# Computed minimum direct gap, formation energy and volume per atom of crystals that contain oxygen

For 13 crystals that contain oxygen, the table reports the minimum direct gap, formation energy and volume per atom. These are calculated values: the unnamed code was used with r2SCAN+D4 throughout. The mean atomic mass depends only on the formula and is listed for reference, not as a calculated result.

| crystal | mean atomic mass (u) | minimum direct gap (eV) | formation energy (eV/atom) | volume per atom (Å³) |
|---|---|---|---|---|
| Na2SO4 (Fddd) | 20 | 6.030 | −2.01 | 12.32 |
| AlGaO3 (R-3) | 29 | 5.213 | −2.74 | 8.99 |
| Al2Ga2SiO8 (C2/m) | 27 | 4.537 | −2.75 | 10.00 |
| Ga2O3 (R-3c) | 37 | 3.902 | −2.13 | 9.56 |
| Sr3Al2O6 (I4/mmm) | 38 | 2.783 | −3.21 | 12.80 |
| LaCuO2 (R-3m) | 59 | 2.752 | −2.51 | 17.96 |
| Bi2SBr2O (P-4m2) | 104 | 2.001 | −0.85 | 23.61 |
| Zn2GaNO2 (Cmc2_1) | 41 | 1.604 | −1.34 | 11.59 |
| GaInCu2O4 (P-6m2) | 47 | 1.449 | −1.39 | 12.15 |
| CsS2O6 (R-3m) | 33 | 1.257 | −0.76 | 11.00 |
| CsTe2O6 (R-3m) | 54 | 1.005 | −1.33 | 15.67 |
| H3Se2C4NO (P-1) | 22 | 0.895 | −0.10 | 13.18 |
| NaGaO2 (P3m1) | 31 | 0.571 | −1.76 | 13.03 |

Looking at the formation energy and the minimum direct gap side by side, one tends to fall as the other rises. Not every pair follows the trend. Na2SO4, whose formation energy is higher than that of Sr3Al2O6 (−2.01 eV/atom versus −3.21 eV/atom), has a minimum direct gap of 6.030 eV, which is larger than the 2.783 eV found for Sr3Al2O6.